Crystals that contain arsenic and their mean nearest-neighbour distance and density

So far, 9 crystals that contain arsenic have been calculated with PET-MAD-S 1.6 in UPET, and their mean nearest-neighbour distance and density are listed in the table. Mean atomic masses were taken from the formulas, not from the calculations.

| crystal | structure | mean nearest-neighbour distance (Å) | density (g/cm³) | mean atomic mass (u) |
|---|---|---|---|---|
| In4Sb3As | Amm2 | 2.74 | 5.6 | 112.4 |
| CdHgAsI | R3m | 2.68 | 6.3 | 128.7 |
| Al3Ga3Sb5As | P3m1 | 2.61 | 4.8 | 81.2 |
| KMg2AsS | I-4m2 | 2.57 | 2.2 | 38.9 |
| In5AsP4 | Imm2 | 2.56 | 4.9 | 77.3 |
| LaAsSe3 | P2_1/m | 2.53 | 5.8 | 90.1 |
| AlGa2SbAs2 | P3m1 | 2.49 | 4.9 | 73.0 |
| In8SbAs4PN2 | P1 | 2.41 | 5.8 | 87.4 |
| ScAlIn4As4N2 | P3m1 | 2.32 | 5.3 | 71.6 |

Where the mean atomic mass is higher, the density is usually higher too. Against this trend, Al3Ga3Sb5As has a higher mean atomic mass than ScAlIn4As4N2 (81.2 u and 71.6 u), but its density of 4.8 g/cm³ is lower than the 5.3 g/cm³ of ScAlIn4As4N2.

For Al3Ga3Sb5As the atoms are heavier than for ScAlIn4As4N2, yet the density is lower. The reason is the larger volume per atom of Al3Ga3Sb5As, 28.1 Å³ against 22.6 Å³, as density equals mean atomic mass over volume per atom. Among these crystals, CdHgAsI has the highest density (6.3 g/cm³) and KMg2AsS the lowest (2.2 g/cm³).